For 13 crystals that contain copper, the mean nearest-neighbour distance and density of states near the Fermi level were calculated with HSEsol in the unnamed code and are given in the table.

| crystal | structure | mean nearest-neighbour distance (Å) | DOS within 0.2 eV of the Fermi level (states/eV per atom) |
|---|---|---|---|
| InCuSn | half-Heusler | 2.73 | 0.309 |
| Cu3Au | P6_3/mmc | 2.58 | 0.244 |
| Cu3Ir | P6_3/mmc | 2.57 | 0.516 |
| Cu3Pd | P6_3/mmc | 2.56 | 0.238 |
| Cu3Ge | P6_3/mmc | 2.56 | 0.216 |
| BaNiCu2 | R3m | 2.55 | 0.397 |
| Y3CuN | Pm-3m | 2.55 | 1.161 |
| Al3NiCuPt | P4mm | 2.53 | 0.241 |
| Al3NiCuIr | P4mm | 2.51 | 0.134 |
| Al3NiCuRu | P4mm | 2.51 | 0.268 |
| Zn2Ni5Cu | I4/mmm | 2.48 | 0.381 |
| Al3NiCuRu | Amm2 | 2.43 | 0.365 |
| Al3NiCuRh | Amm2 | 2.42 | 0.256 |

In this set, the mean nearest-neighbour distance does not follow the density of states near the Fermi level in any clear way. Among these crystals, the density of states near the Fermi level is highest for Y3CuN (1.161 states/eV per atom) and lowest for Al3NiCuIr (0.134 states/eV per atom).